## Computed elastic constant C12, volume per atom and minimum optical phonon frequency for a set of crystals of three elements

This table contains calculated elastic constant C12, volume per atom and minimum optical phonon frequency for 8 crystals of three elements. Method: SevenNet-0. Code: SevenNet.

| crystal | C12 (GPa) | volume per atom (Å³) | min. optical phonon at Γ (cm⁻¹) |
|---|---|---|---|
| TiGa3N4 (Pm-3m) | 154.1 | 9.8 | 115.2 |
| Hg4TeSe3 (P3m1) | 36.3 | 32.4 | 15.3 |
| Zr4HfSe10 (I4/m) | 81.8 | 23.7 | 46.7 |
| Al2SeO2 (I4/mmm) | 106.9 | 12.4 | -136.5 |
| ZrHf3Se8 (P-4m2) | 109.3 | 23.6 | 23.4 |
| AlBi3O6 (R3) | 119.4 | 14.4 | 72.0 |
| Nb2Cu3Ag (P3m1) | 119.3 | 15.5 | 43.7 |
| NiPt2Ru (P4/mmm) | 206.6 | 14.0 | 37.2 |

The table shows a broad inverse relation between elastic constant C12 and volume per atom: a higher elastic constant C12 usually accompanies a smaller volume per atom. The trend does not hold for AlBi3O6 relative to Al2SeO2: elastic constant C12 119.4 GPa against 106.9 GPa, volume per atom 14.4 Å³ against 12.4 Å³. The crystal with the higher elastic constant C12 thus has the larger volume per atom. Averaged over the 4 crystals that contain selenium, the elastic constant C12 is 83.6 GPa. The average over the others is 149.8 GPa. A negative value in the phonon table stands for an imaginary frequency. The presence of an imaginary frequency means the structure is not stable as given.